We used VASP 6.6.1 with PBE to calculate the band gap, density and lattice parameter a of 9 crystals of space group I-42m that contain selenium. The table shows what came out.

| crystal | band gap (eV) | density (g/cm³) | a (Å) |
|---|---|---|---|
| GaInTl2Se4 | 0.7 | 6.563 | 8.248 |
| Cu2HgSnSe4 | 0.0 | 6.173 | 5.941 |
| Zr3HfSe8 | 0.6 | 6.149 | 6.576 |
| Zr2HfTiSe8 | 0.3 | 6.011 | 6.527 |
| Zn2InCuSe4 | 0.2 | 5.287 | 5.808 |
| MnCu2SnSe4 | 0.0 | 5.279 | 5.805 |
| Ga2FeSe4 | 0.0 | 4.863 | 5.524 |
| Ca2GaCuSe4 | 0.8 | 3.819 | 6.055 |
| Li3PSe4 | 1.9 | 3.252 | 5.958 |

In general, the lattice parameter a and the band gap go up together, although not in every case. This does not hold for Zr3HfSe8 and Li3PSe4, though: the lattice parameter a of Zr3HfSe8 is larger (6.576 Å compared with 5.958 Å), yet its band gap is smaller than that of Li3PSe4 (0.6 eV compared with 1.9 eV). If we only looked at the lattice parameter a, Ca2GaCuSe4 and Li3PSe4 would seem alike (6.055 Å and 5.958 Å), but the band gap separates them clearly (0.8 eV against 1.9 eV). The largest lattice parameter a we found belongs to GaInTl2Se4, at 8.248 Å. The smallest belongs to Ga2FeSe4, at 5.524 Å.